A table of interlayer binding energy, layer spacing, ionisation energy and mean nearest-neighbour distance for sheets that contain sulfur

For this exercise we take 8 sheets that contain sulfur and tabulate their interlayer binding energy, layer spacing, ionisation energy and mean nearest-neighbour distance, values that were calculated with PBE+D3(BJ) using VASP 6.6.1.

```
crystal,form,binding energy of the two layers (J/m²),layer spacing (Å),ionisation energy (eV),mean nearest-neighbour distance (Å)
WS2,"parallel, S over S",0.359,6.68,5.487,2.41
GaS,"turned 180°, S over Ga",0.286,7.73,5.941,2.34
PtS2,"turned 180°, S over S",0.261,6.01,6.029,2.39
InS,"parallel, S over In",0.286,8.06,6.086,2.53
Bi2S3,"parallel, S over Bi",0.312,9.39,6.122,2.78
HfS2,"turned 180°, S over Hf",0.355,5.86,6.329,2.54
SnS2,"turned 180°, S over a deeper S",0.302,5.86,6.704,2.58
In2S3,"turned 180°, S over In",0.329,8.88,6.740,2.58
```

Of all the crystals in the table, In2S3 has the highest ionisation energy, 6.740 eV, and WS2 the lowest, 5.487 eV. Broadly speaking, the crystals with a higher ionisation energy are also those with a larger mean nearest-neighbour distance, though the link is a tendency rather than a rule. A case that runs against it is SnS2, whose ionisation energy of 6.704 eV exceeds the 6.122 eV of Bi2S3, while its mean nearest-neighbour distance of 2.58 Å is smaller than the value for Bi2S3, 2.78 Å.